This table holds 9 crystals of three elements. For each one it gives the refractive index at 193 nm, reflectance at 589 nm and mean nearest-neighbour distance, as calculated with r2SCAN+rVV10 in VASP 6.6.1.

| crystal | structure | refractive index at 193 nm | reflectance at 589 nm (%) | mean nearest-neighbour distance (Å) |
|---|---|---|---|---|
| ZnGeSe | P3m1 | 1.0 | 68.91 | 2.648 |
| HgGeSe | P3m1 | 0.8 | 48.24 | 2.748 |
| AgAuS2 | C2/m | 1.9 | 43.97 | 2.393 |
| Lu3ScSb4 | Pm-3m | 1.5 | 40.98 | 3.007 |
| CdHg3S4 | Pm-3m | 1.2 | 32.10 | 2.745 |
| B2PN | Amm2 | 2.2 | 30.29 | 1.561 |
| Al2PN | Amm2 | 2.3 | 25.40 | 1.929 |
| Lu2Ge2O5 | P-3m1 | 2.0 | 22.34 | 2.261 |
| Sc2Ge2O5 | P-3m1 | 1.9 | 22.32 | 2.195 |

ZnGeSe has the highest reflectance at 589 nm in the table, 68.91 %. Sc2Ge2O5 has the lowest, 22.32 %. In most cases, a crystal with a higher reflectance at 589 nm has a lower refractive index at 193 nm. This is a tendency, not a law. Sc2Ge2O5 and B2PN are a counterexample. With 30.29 % against 22.32 %, B2PN has the higher reflectance at 589 nm. But its refractive index at 193 nm is higher: 2.2, against 1.9 for Sc2Ge2O5.